Below are cohesive energy and bulk modulus for 7 crystals of two elements. The values come from PBE0 calculations run in the unnamed plane-wave code.

| crystal | structure | cohesive energy (eV/atom) | bulk modulus (GPa) |
|---|---|---|---|
| Rb2S | antifluorite | 2.55 | 17 |
| Na2Te | antifluorite | 2.49 | 20 |
| Li2Te | antifluorite | 2.94 | 28 |
| Li2S | antifluorite | 3.45 | 43 |
| SrF2 | fluorite | 5.13 | 70 |
| Li2O | antifluorite | 3.83 | 88 |
| HgF2 | fluorite | 2.09 | 101 |

Across these crystals, bulk modulus does not follow cohesive energy in any clear way. SrF2 has the highest cohesive energy in the table, 5.13 eV/atom. HgF2 has the lowest, 2.09 eV/atom.